Consider the following 8 crystals that contain oxygen. Their maximum atomic spin moment and density of states near the Fermi level were calculated using VASP at the SCAN level, and the results are given in the table. All geometries were taken from earlier relaxations with r2SCAN. The mean atomic mass column is obtained from the formula alone, not from the computed results.

```
crystal,mean atomic mass (u),max. spin moment of an atom (μB),DOS within 0.2 eV of the Fermi level (states/eV per atom)
Sr2TaRuO6 (P4/mmm),55.3,0.78,0.2
KLaRu2O6 (P4/mmm),47.6,1.36,0.2
CaCrO2 (P4/mmm),31.0,3.03,0.2
Sc2FeRuO6 (C2/m),34.3,3.83,0.2
TiTaO4 (I-4m2),48.8,0.67,0.3
CaRu2PbO6 (I-42m),54.5,0.21,0.4
ZrRuPb2O6 (Fm-3m),70.3,0.00,0.6
BaCaRu2O6 (I-42m),47.6,0.00,1.1
```

As a general tendency, where the density of states near the Fermi level is higher, the maximum atomic spin moment is smaller.